Calculated density and mean nearest-neighbour distance, crystals with the rock-salt structure that contain nitrogen

Runs in MACE with MACE-MPA-0 gave the density and mean nearest-neighbour distance of the 15 crystals with the rock-salt structure that contain nitrogen listed in the table. The mean atomic mass was added from the formula and did not come from the calculations.

<table>
<tr><th>crystal</th><th>mean atomic mass (u)</th><th>density (g/cm³)</th><th>mean nearest-neighbour distance (Å)</th></tr>
<tr><td>VN</td><td>32</td><td>6.4</td><td>2.03</td></tr>
<tr><td>CrN</td><td>33</td><td>6.3</td><td>2.05</td></tr>
<tr><td>GaN</td><td>42</td><td>7.2</td><td>2.13</td></tr>
<tr><td>WN</td><td>99</td><td>15.5</td><td>2.20</td></tr>
<tr><td>TaN</td><td>97</td><td>14.7</td><td>2.22</td></tr>
<tr><td>ScN</td><td>29</td><td>4.3</td><td>2.26</td></tr>
<tr><td>HfN</td><td>96</td><td>13.7</td><td>2.27</td></tr>
<tr><td>ZrN</td><td>53</td><td>7.1</td><td>2.30</td></tr>
<tr><td>LuN</td><td>94</td><td>11.8</td><td>2.37</td></tr>
<tr><td>TmN</td><td>91</td><td>11.0</td><td>2.40</td></tr>
<tr><td>HoN</td><td>89</td><td>10.3</td><td>2.44</td></tr>
<tr><td>SnN</td><td>66</td><td>7.5</td><td>2.45</td></tr>
<tr><td>YN</td><td>51</td><td>5.8</td><td>2.46</td></tr>
<tr><td>CeN</td><td>77</td><td>8.0</td><td>2.52</td></tr>
<tr><td>LaN</td><td>76</td><td>6.8</td><td>2.65</td></tr>
</table>

The mean nearest-neighbour distance and the mean atomic mass did not follow each other in any clear way here. At the top of the range for mean nearest-neighbour distance stood LaN with 2.65 Å, and at the bottom stood VN with 2.03 Å.